Results for crystals of two elements: density of states near the Fermi level and Fermi velocity

PBE calculations in ABINIT give the density of states near the Fermi level and Fermi velocity shown below for 12 crystals of two elements. The geometries come from an earlier PBEsol relaxation. The mean atomic mass is not a calculated result but follows from the formula.

```
crystal           DOS within 0.2 eV of the Fermi level (states/eV per atom)  mean atomic mass (u)  mean Fermi velocity (×10⁵ m/s)
FeSi (rock salt)                                                      1.391                    42                             2.6
MnFe3 (P-6m2)                                                         1.202                    56                             3.2
PtBi (NiAs type)                                                      0.461                   202                             9.0
ZrHf3 (Pmm2)                                                          0.812                   157                             3.3
NiSi2 (fluorite)                                                      0.295                    38                             6.7
NiCu3 (R-3m)                                                          0.513                    62                             5.4
HfN (wurtzite)                                                        0.706                    96                             3.8
Hf2Cu (I4/mmm)                                                        0.484                   140                             4.0
NbN (rock salt)                                                       0.477                    53                             8.5
HfN (rock salt)                                                       0.299                    96                            11.0
ZrS (rock salt)                                                       0.627                    62                             8.2
ZnAg (CsCl type)                                                      0.242                    87                            14.1
```

Where the Fermi velocity is higher, the density of states near the Fermi level is usually lower. An exception: PtBi has the higher Fermi velocity (9.0 ×10⁵ m/s against 6.7 ×10⁵ m/s for NiSi2) but a higher density of states near the Fermi level (0.461 states/eV per atom against 0.295 states/eV per atom). With 14.1 ×10⁵ m/s, ZnAg tops the table in Fermi velocity. At the bottom is FeSi, with 2.6 ×10⁵ m/s.